The following table reports calculated formation energy, density and mean nearest-neighbour distance for 7 crystals that contain silicon. The calculations were made with PBEsol, and the unnamed code was used throughout. It should be understood that the mean atomic mass follows from the formula and is not a calculated result.

| crystal | structure | mean atomic mass (u) | formation energy (eV/atom) | density (g/cm³) | mean nearest-neighbour distance (Å) |
|---|---|---|---|---|---|
| Hf3TaSiGe | Aem2 | 136.2 | −0.69 | 12.732 | 2.68 |
| Hf2Ti5NbSi8 | Pmm2 | 57.1 | −0.56 | 6.218 | 2.59 |
| Si3GeSnC | P1 | 47.9 | 0.22 | 4.274 | 2.04 |
| Si3GeSnC3 | R3m | 39.0 | 0.30 | 4.677 | 1.95 |
| Zr2SiSnO8 | P-1 | 38.1 | −2.75 | 5.635 | 1.91 |
| HfSi4C5 | R3m | 35.1 | −0.14 | 5.141 | 1.91 |
| Ti3MoSi2C6 | C2 | 30.6 | 0.07 | 4.248 | 1.94 |

Taken as a whole, the table shows a lower density for crystals whose formation energy is higher. Compare Si3GeSnC3 and Ti3MoSi2C6: the formation energy is higher for Si3GeSnC3 (0.30 eV/atom against 0.07 eV/atom), whereas the density of Si3GeSnC3 is higher (4.677 g/cm³ against 4.248 g/cm³). This does not follow the tendency. Taking separately the 4 crystals that contain carbon, one obtains a mean density of 4.585 g/cm³. The remaining crystals give 8.195 g/cm³.